## Results for crystals that contain oxygen: band gap, effective hole mass and effective electron mass

The band gap, effective hole mass and effective electron mass of 9 crystals that contain oxygen were computed at the WC level with GPAW. The table below collects the results. All structures used here had been relaxed beforehand with r2SCAN. Unlike the other columns, the mean atomic mass was obtained from the formula alone.

| crystal | structure | band gap (eV) | hole mass (mₑ) | mean atomic mass (u) | electron mass (mₑ) |
|---|---|---|---|---|---|
| Ba2MgB2O6 | R-3m | 4.72 | 1.206 | 37.87 | 0.5 |
| Ba2ZnB2O6 | R-3m | 3.61 | 1.229 | 41.60 | 0.5 |
| SiGeO4 | P2_1/c | 2.87 | 1.253 | 27.45 | 0.4 |
| SiGeSn2O8 | C2/m | 1.49 | 1.368 | 38.84 | 0.2 |
| GeSnO4 | P2_1/c | 0.86 | 1.491 | 42.56 | 0.2 |
| KBrO3 | R3m | 3.64 | 1.584 | 33.40 | 0.7 |
| CuAgBi2O4 | P-6m2 | 0.40 | 1.602 | 81.67 | 0.4 |
| V2MoO8 | Cmm2 | 0.75 | 1.973 | 29.62 | 1.0 |
| TaSbO5 | Pmc2_1 | 0.33 | 2.163 | 54.67 | 0.5 |

A larger band gap generally went together with a smaller effective hole mass. KBrO3 was an exception when compared with SiGeO4. Its band gap was larger, 3.64 eV against 2.87 eV, and yet its effective hole mass was larger, 1.584 mₑ against 1.253 mₑ. The calculated effective hole mass was largest for TaSbO5 (2.163 mₑ) and smallest for Ba2MgB2O6 (1.206 mₑ).